On the minimum direct gaps of crystals of four elements

For 12 crystals of four elements, the table gives the minimum direct gaps as calculated with HSE06@PBE in GPAW 26.7.0. All structures used here had first been relaxed with rVV10. The column of mean atomic mass follows from the chemical formula and was not calculated.

```
crystal,structure,mean atomic mass (u),minimum direct gap (eV)
NbSn2BiO6,Pmm2,63.53,2.656
Ge6Sn2Te3Se5,Pm,90.68,0.911
Ge4NClF4,Cm,41.60,3.559
Ca2NbBiO6,Pmm2,47.80,3.127
MgGe2SnO4,P4mm,44.03,2.615
Sr2NbBiO6,Pmm2,57.31,3.271
GeSnTeSe,R3m,99.48,0.735
Ge4Te2SeS,Pm,82.09,1.151
HfPtPbO4,I4mm,92.11,1.901
Ge4Sn4Te9S3,P1,100.50,0.910
Pt4SeS3O4,P3m1,84.96,1.555
Pb4Te2SeS,Pm,149.38,0.864
```

A higher mean atomic mass is, for the most part, accompanied by a smaller minimum direct gap. Sr2NbBiO6 and MgGe2SnO4 go against this tendency: Sr2NbBiO6 has the higher mean atomic mass of the two (57.31 u against 44.03 u), yet its minimum direct gap, 3.271 eV, is larger than that of MgGe2SnO4, 2.615 eV.

With 3.559 eV, Ge4NClF4 has the largest minimum direct gap of all, while the minimum direct gap of GeSnTeSe, 0.735 eV, is the smallest in the table. Among the crystals, 5 contain tellurium. Their minimum direct gaps average 0.914 eV, those of the others 2.669 eV.